Calculated values of minimum optical phonon frequency and formation energy are given for 8 crystals that contain magnesium. All calculations were carried out in GPAW at the PBEsol level.

| crystal | min. optical phonon at Γ (cm⁻¹) | formation energy (eV/atom) |
|---|---|---|
| MgTiO3 (cubic perovskite) | −248.20 | −2.577 |
| MgCdTeSe (P4/mmm) | −28.98 | −0.660 |
| MgSnSeC (R3m) | 96.98 | 0.401 |
| MgZr3 (Pm-3n) | 82.08 | 0.094 |
| MgCd2SeS2 (P3m1) | 33.58 | −0.853 |
| LuYMgOs (F-43m) | 92.53 | −0.127 |
| MgNi3C (Pm-3m) | 137.61 | −0.163 |
| MgZn2CdO4 (P3m1) | 46.07 | −1.620 |

The minimum optical phonon frequency and the formation energy largely increase together: the higher the formation energy, the higher the minimum optical phonon frequency in most cases. Against this tendency, the minimum optical phonon frequency of MgCdTeSe (−28.98 cm⁻¹) is lower than that of MgZn2CdO4 (46.07 cm⁻¹), even though the formation energy of MgCdTeSe (−0.660 eV/atom) is higher than that of MgZn2CdO4 (−1.620 eV/atom).

An additional exception is observed when MgZr3 is compared with MgNi3C. The formation energy of MgZr3 is higher (0.094 eV/atom against −0.163 eV/atom), whereas its minimum optical phonon frequency (82.08 cm⁻¹) is lower than that of MgNi3C (137.61 cm⁻¹). Among the listed crystals, the formation energy of MgSnSeC is highest and that of MgTiO3 is lowest, with 0.401 eV/atom and −2.577 eV/atom respectively.

A negative value in the frequency column is to be read as an imaginary frequency. It follows that the structure is not stable in this form. Calculations of this kind do not show whether all of these crystals can be made. Some of them exist only on paper.